Table of Debye temperature and minimum direct gap for crystals of two elements

The table covers 7 crystals of two elements. Their Debye temperature and minimum direct gap were obtained from calculations with PBE+U in VASP.

| crystal | elastic Debye temperature (K) | minimum direct gap (eV) |
|---|---|---|
| Cu2O (Pn-3m) | 163.86 | 0.79 |
| MgSe (zinc blende) | 252.46 | 2.54 |
| ZnSe (zinc blende) | 270.81 | 1.48 |
| CuBr (zinc blende) | 177.70 | 1.81 |
| CuI (zinc blende) | 165.06 | 2.12 |
| CuCl (zinc blende) | 213.37 | 2.07 |
| Cu2S (Pn-3m) | 109.22 | 2.32 |

ZnSe marks the upper end of the Debye temperature range with 270.81 K, and Cu2S the lower end with 109.22 K. The Debye temperature does not follow the minimum direct gap in any clear way. CuCl 213.37 K, CuBr 177.70 K, CuI 165.06 K: with one element moving down its group, the Debye temperature drops at every step.